# Calculated mean nearest-neighbour distance and density of crystals that contain nitrogen

Using BLYP in VASP, the mean nearest-neighbour distance and density were calculated for 19 crystals that contain nitrogen, and these values make up the table below. Unlike the other columns, the mean atomic mass was not calculated but taken from the formula of each crystal.

```
crystal      structure  mean nearest-neighbour distance (Å)  mean atomic mass (u)  density (g/cm³)
Hf3NbN4           Pmmm                                2.253                  85.6            11.89
NbN          NiAs type                                2.259                  53.5             7.81
NbN            WC type                                2.276                  53.5             7.69
Zr2CN           P4/mmm                                2.352                  52.1             6.64
ZrCdN2            P3m1                                2.235                  57.9             6.53
Ti2NbN3          P-3m1                                2.164                  38.4             6.16
ZrCuN2            P3m1                                2.059                  45.7             5.99
ZnSnN2            P3m1                                2.098                  53.0             5.97
ZrZnN2            P3m1                                2.079                  46.2             5.90
ZrIn2S2N2        P-6m2                                2.465                  59.0             5.14
Sc4InN5         I4/mmm                                2.260                  36.5             4.96
MgSnN2            P3m1                                2.090                  42.8             4.75
YScAlN3           Imm2                                2.181                  33.8             4.64
Ti3AlN           Pm-3m                                2.258                  36.9             4.22
Sc3AlN4         P4/mmm                                2.144                  27.2             4.04
BN         zinc blende                                1.579                  12.4             3.40
AlN           wurtzite                                1.913                  20.5             3.14
B2PN              P3m1                                1.716                  16.7             3.03
CuBC4N4          P-43m                                1.288                  17.8             1.80
```

The mean nearest-neighbour distance ranges from 1.288 Å for CuBC4N4, which has the smallest mean nearest-neighbour distance, up to 2.465 Å for ZrIn2S2N2, which has the largest mean nearest-neighbour distance. Crystals with a higher mean atomic mass tend to have a larger mean nearest-neighbour distance as well, although this is a general tendency and not a strict rule. One exception can be seen when comparing ZnSnN2 with Sc4InN5. Although ZnSnN2 has the higher mean atomic mass (53.0 u against 36.5 u), its mean nearest-neighbour distance of 2.098 Å is smaller than that of Sc4InN5, which is 2.260 Å.